Change in volume per atom and distance to the site's neighbours of 6 point defects in crystals that contain lead, from SevenNet-0 calculations in SevenNet.

```
crystal      crystal structure                      defect  change in volume (%)  mean distance to neighbours (Å)
SnPb4TeSe4                 R3m                    8.33% Br                 1.445                             3.30
TlPbI3                    Cmcm  In-doped, cell of 30 atoms                 0.305                             3.28
Pb4SeS3                 I4/mmm  As-doped, cell of 32 atoms                -0.342                             3.00
PbF2                  fluorite   O-doped, cell of 24 atoms                -0.398                             2.47
Zn3Hg2PbSe6                 Cm  Al-doped, cell of 36 atoms                -1.128                             2.44
PbSe2                   I4/mcm                     12.5% V                -4.929                             2.73
```

SnPb4TeSe4 with 8.33% Br has the largest distance to the site's neighbours (3.30 Å), and Al-doped Zn3Hg2PbSe6 has the smallest distance to the site's neighbours (2.44 Å). Crystals with a larger change in volume per atom mostly have a larger distance to the site's neighbours. Against the trend, O-doped PbF2 has a larger change in volume per atom than PbSe2 with 12.5% V, -0.398 % against -4.929 %, while its distance to the site's neighbours of 2.47 Å is smaller than the 2.73 Å of PbSe2 with 12.5% V.